For 16 crystals of space group Cmcm, the table gives the density and mean nearest-neighbour distance as obtained from EAM calculations carried out with LAMMPS 22 Jul 2025. No calculation enters the mean atomic mass. It follows from the formula of each crystal.

```
crystal   density (g/cm³)  mean nearest-neighbour distance (Å)  mean atomic mass (u)
Al2CoNi               6.2                                2.443                 42.90
Fe2CoPt              13.1                                2.443                 91.43
Cu                    8.5                                2.445                 63.55
FeNi6Pt              11.3                                2.471                 75.39
Fe2CoPd               9.4                                2.483                 69.26
FeCo2                 8.6                                2.507                 57.90
TaCoCu               12.8                                2.509                101.14
NiCu2                 8.8                                2.510                 61.93
Al2Cu                 4.8                                2.627                 39.17
Cu3Ag3Pt             11.7                                2.630                101.33
FePd6Pt              12.9                                2.693                111.18
Pd2Pt                15.4                                2.732                135.97
TaMo2                12.6                                2.743                124.28
AuPd2                14.7                                2.788                136.60
Ti2Pd3                8.5                                2.819                 83.00
Au2Pd                17.1                                2.831                166.79
```

If the crystals are compared in pairs, the one with the larger mean nearest-neighbour distance mostly has the higher mean atomic mass too. Al2Cu and Fe2CoPt go against this trend. Al2Cu has the larger mean nearest-neighbour distance of the two (2.627 Å against 2.443 Å), yet its mean atomic mass, 39.17 u, is lower than that of Fe2CoPt, 91.43 u. Although the mean nearest-neighbour distance is almost equal for Al2Cu (2.627 Å) and Cu3Ag3Pt (2.630 Å), the mean atomic mass differs markedly, 39.17 u against 101.33 u.